Calculated change in volume per atom and maximum gap near the Fermi level of point defects in crystals that contain sulfur

The table below lists the change in volume per atom and maximum gap near the Fermi level of 14 point defects in crystals that contain sulfur, all calculated with PBEsol in VASP 6.6.1.

| crystal | crystal structure | defect | change in volume (%) | max. gap near the Fermi level (eV) |
|---|---|---|---|---|
| LiAlS2 | R3m | Sn-doped, cell of 28 atoms | 3.240 | 1.1 |
| MgCd2SeS2 | Cm | Br-doped, −2.4% biaxial strain in the (11-20) plane, cell of 24 atoms | 2.519 | 0.8 |
| ZnAl2S4 | I-4 | 25% Ge | 2.468 | 1.4 |
| Mg2ZnCdS4 | Pm | Sb-doped, cell of 32 atoms | 2.409 | 0.9 |
| ZnCdSeS | P3m1 | Br-doped, cell of 36 atoms | 2.327 | 1.0 |
| Zn3Cd3SeS5 | P3m1 | Br-doped, cell of 36 atoms | 2.069 | 0.9 |
| Zn2Cd2SeS3 | P3m1 | Hg-doped, cell of 32 atoms | 1.724 | 0.6 |
| MgSc2S4 | spinel | Y-doped, cell of 28 atoms | 1.604 | 1.5 |
| Zn3Se2S | P3m1 | As-doped, cell of 24 atoms | 1.077 | 1.3 |
| KS | P-62m | Se-doped, cell of 36 atoms | 0.723 | 1.3 |
| Zn3CdSeS3 | P3m1 | Al-doped, +3% biaxial strain in the (0001) plane, cell of 32 atoms | 0.528 | 1.2 |
| Ag3SBr | R3 | As-doped, cell of 35 atoms | 0.308 | 0.5 |
| PtS | P4_2/mmc | 25% P | -0.003 | 0.6 |
| NaLiY2S4 | C2/m | 25% Hf | -3.980 | 1.7 |

The maximum gap near the Fermi level ranges from 0.5 eV for As-doped Ag3SBr up to 1.7 eV for NaLiY2S4 with 25% Hf. We looked for a connection between change in volume per atom and maximum gap near the Fermi level in these data but found none that is clear.